Computed mean nearest-neighbour distance and minimum direct gap for crystals of two elements

We calculated the mean nearest-neighbour distance and minimum direct gap of 9 crystals of two elements. The method was AM05, and the runs were done in SIESTA 5.4.2. The mean atomic mass is given by the composition. The calculations do not produce it.

| crystal | structure | mean nearest-neighbour distance (Å) | mean atomic mass (u) | minimum direct gap (eV) |
|---|---|---|---|---|
| GeSe2 | I-42d | 2.4095 | 76.86 | 1.57 |
| Li2Se | Pn-3m | 2.4137 | 30.95 | 2.66 |
| AlN | NiAs type | 2.0438 | 20.49 | 4.97 |
| Cs2O | R-3m | 2.8230 | 93.94 | 1.41 |
| ZrO2 | P2_1/c | 2.0854 | 41.07 | 3.55 |
| As2O3 | P-3m1 | 2.1622 | 39.57 | 1.52 |
| LaN | P6_3/mmc | 2.4788 | 76.46 | 0.28 |
| MoN2 | P6_3/mmc | 1.6201 | 41.32 | 1.34 |
| LiC | Immm | 1.7429 | 9.48 | 3.22 |

In the table, AlN has the largest minimum direct gap. That value is 4.97 eV. At the other end sits LaN, with 0.28 eV. Now compare the mean atomic mass with the minimum direct gap. Crystals whose mean atomic mass is higher mostly have a smaller minimum direct gap. This is a tendency, not a strict rule. GeSe2 and MoN2 break the pattern. The mean atomic mass of GeSe2 is higher: 76.86 u against 41.32 u. But its minimum direct gap is larger: 1.57 eV against 1.34 eV.